The table below gives the band gaps of 15 crystals of four elements, calculated with G0W0@PBE in ABINIT 10.8.3. The structures used had previously been relaxed with r2SCAN. Mean atomic masses are taken from the formulae and do not come from the calculations.

```
crystal,structure,mean atomic mass (u),band gap (eV)
NaLiB2C2,P-3m1,12.6,1.79
YAlBN3,P3m1,28.1,2.31
Sc2CuAgO4,P-6m2,40.7,2.93
RbTiCuN2,P-4m2,45.0,0.94
Ga2CuAgO4,P-6m2,46.9,1.17
Al3SbAsP,P3m1,51.4,1.06
Y2CuAgO4,P-6m2,51.7,3.44
BeCdSeS,Pmm2,58.1,2.56
GaCuSeS,Pmm2,61.1,0.44
MgCdSeS,Pmm2,61.9,2.74
MgSnTeSe,P3m1,87.4,0.54
Ba2TlPCl2,P-6m2,96.8,1.44
CsPbICl2,P4/mmm,107.6,2.64
MgPbTeSe,P3m1,109.5,1.41
CsSnI2Br,P4/mmm,117.1,0.83
```

Of the crystals listed, Y2CuAgO4 has the largest band gap (3.44 eV) and GaCuSeS the smallest band gap (0.44 eV). No clear pattern links the band gap to the mean atomic mass in these data. The mean band gap is 2.51 eV for the 3 crystals that contain silver and 1.56 eV for the remainder.